The minimum optical phonon frequency, Young's modulus and bulk modulus of crystals of space group Amm2

The table below holds 10 crystals of space group Amm2. Its columns give the minimum optical phonon frequency, Young's modulus and bulk modulus. The values come from calculations with MACE-MPA-0 in MACE 0.3.16.

| crystal | min. optical phonon at Γ (cm⁻¹) | Young's modulus (GPa) | bulk modulus (GPa) |
|---|---|---|---|
| Ag2AuSn | 35.28 | 39.8 | 70.5 |
| La2Ag3Pt3 | 50.29 | 59.7 | 73.5 |
| CaZnCd2O4 | 52.69 | 55.3 | 85.8 |
| MgZn2CdO4 | 47.52 | 73.5 | 96.4 |
| Al3CoNiCu | 107.02 | 144.5 | 136.9 |
| Ni5CuSb2 | 84.60 | 135.8 | 146.3 |
| Fe3CoNiPd | 128.46 | 167.8 | 158.5 |
| Ni3Pd2PtSi3 | 75.56 | 164.0 | 181.4 |
| Ta2VCN2 | 53.60 | 194.1 | 266.5 |
| Ta5V3N8 | 79.38 | 409.5 | 296.9 |

The highest minimum optical phonon frequency in the table is that of Fe3CoNiPd. The lowest is that of Ag2AuSn. The minimum optical phonon frequency and the Young's modulus tend to go together. A higher minimum optical phonon frequency mostly comes with a higher Young's modulus. An exception appears with Al3CoNiCu and Ta2VCN2. Of the two, Al3CoNiCu has the higher minimum optical phonon frequency: 107.02 cm⁻¹ versus 53.60 cm⁻¹. Its Young's modulus, however, is lower: 144.5 GPa versus 194.1 GPa.